# Bulk modulus, Debye temperature and Young's modulus of crystals of space group P1

The bulk modulus, Debye temperature and Young's modulus in this table were calculated for 10 crystals of space group P1 with MACE-MPA-0. The calculations were run in MACE.

```json
[
  {"crystal": "Co2NiCu3Ir2", "bulk modulus (GPa)": 196.25, "elastic Debye temperature (K)": 360.47, "Young's modulus (GPa)": 208.44},
  {"crystal": "ZnCd2Hg3Te6", "bulk modulus (GPa)": 35.23, "elastic Debye temperature (K)": 148.56, "Young's modulus (GPa)": 36.67},
  {"crystal": "ScAl3Ga4O12", "bulk modulus (GPa)": 159.65, "elastic Debye temperature (K)": 617.56, "Young's modulus (GPa)": 200.28},
  {"crystal": "Zn4SiGe3N8", "bulk modulus (GPa)": 175.87, "elastic Debye temperature (K)": 612.68, "Young's modulus (GPa)": 246.66},
  {"crystal": "MgHf2CdFe4Re4", "bulk modulus (GPa)": 169.00, "elastic Debye temperature (K)": 303.93, "Young's modulus (GPa)": 178.12},
  {"crystal": "ZnCd3Si2Ge2O12", "bulk modulus (GPa)": 199.87, "elastic Debye temperature (K)": 607.66, "Young's modulus (GPa)": 264.24},
  {"crystal": "Si2As3PO14", "bulk modulus (GPa)": 123.18, "elastic Debye temperature (K)": 631.99, "Young's modulus (GPa)": 183.58},
  {"crystal": "Ta5NbCN2", "bulk modulus (GPa)": 286.86, "elastic Debye temperature (K)": 389.46, "Young's modulus (GPa)": 289.43},
  {"crystal": "HfW3Se8", "bulk modulus (GPa)": 74.59, "elastic Debye temperature (K)": 247.60, "Young's modulus (GPa)": 98.44},
  {"crystal": "PdPt3Te7Se", "bulk modulus (GPa)": 70.91, "elastic Debye temperature (K)": 188.27, "Young's modulus (GPa)": 67.45}
]
```

As a rule, though with some exceptions, the crystals with the higher bulk moduli also have the higher Young's moduli. Co2NiCu3Ir2 goes against this trend. Its bulk modulus is higher than that of Zn4SiGe3N8, 196.25 GPa against 175.87 GPa. Yet its Young's modulus is lower, 208.44 GPa against 246.66 GPa. Some of the crystals here exist only on paper, and calculations of this kind cannot show whether all of them can be made.